### Crystals that contain carbon: density of states near the Fermi level, formation energy, volume per atom and density

Calculated density of states near the Fermi level, formation energy, volume per atom and density of 8 crystals that contain carbon. Method PBEsol, program GPAW.

```
crystal    structure  DOS within 0.2 eV of the Fermi level (states/eV per atom)  formation energy (eV/atom)  volume per atom (Å³)  density (g/cm³)
Ge2PbC           R3m                                                       0.11                      0.6820                 20.65              7.3
RuWCN          P-6m2                                                       0.65                      0.2491                 10.00             12.9
TaSi3SnC3       P3m1                                                       0.50                      0.3974                 13.75              6.3
CaIn2C2         P2/m                                                       0.27                      0.8453                 17.63              5.5
HfTaVC3         Imm2                                                       0.39                     -0.6560                 10.74             11.5
Sc6GaBiC2     P4/mmm                                                       0.50                     -0.7585                 17.83              5.3
W2SiC          P-6m2                                                       0.33                     -0.0525                 12.43             13.6
Fe4C           Pm-3m                                                       1.01                      0.1138                 10.40              7.5
```

Density of states near the Fermi level tends to fall as volume per atom rises in this table. For Sc6GaBiC2 the volume per atom is larger than for W2SiC (17.83 Å³, 12.43 Å³), but the density of states near the Fermi level is higher (0.50 states/eV per atom, 0.33 states/eV per atom). Ge2PbC has the largest volume per atom (20.65 Å³), and RuWCN has the smallest volume per atom (10.00 Å³).